The following table holds the surface energy and mean nearest-neighbour distance of 11 films that contain nickel. Each value was obtained from a PET-MAD-S 1.6 calculation in UPET.

| crystal | crystal structure | film | surface energy (J/m²) | mean nearest-neighbour distance (Å) |
|---|---|---|---|---|
| La2InNi2(100) | P4/mbm | 11.3 Å | 1.0 | 2.6844 |
| Ni3Sn(0001) | P6_3/mmc | 8.5 Å | 1.6 | 2.5186 |
| Ta2Ni(101) | I4/mcm | 7.5 Å | 3.0 | 2.5056 |
| NiCu3(110) | Pmmm | 8.3 Å | 1.8 | 2.4553 |
| ZnNi(110) | P4/mmm | 9.6 Å | 1.8 | 2.4522 |
| Al3CoNi2(10-10) | P-3m1 | 14.0 Å | 2.2 | 2.4115 |
| NbNi2Ge(100) | Pmmn | 4.0 Å | 2.1 | 2.3840 |
| TiNiSi2(100) | Pmn2_1 | 7.6 Å | 1.6 | 2.3771 |
| NiRuSi4(101) | P4/mmm | 12.8 Å | 1.1 | 2.3106 |
| NiSi2(111) | fluorite | 15.6 Å | 1.3 | 2.3101 |
| LiNiO2(001) | I4_1/amd | 6.2 Å | 1.6 | 1.9085 |

Among these crystals, Ta2Ni(101) reaches the highest surface energy. The crystal with the lowest surface energy is La2InNi2(100). In these data, the surface energy and the mean nearest-neighbour distance appear unrelated. A mean surface energy of 1.3 J/m² holds for the 3 crystals that contain silicon. The rest have a mean of 1.9 J/m².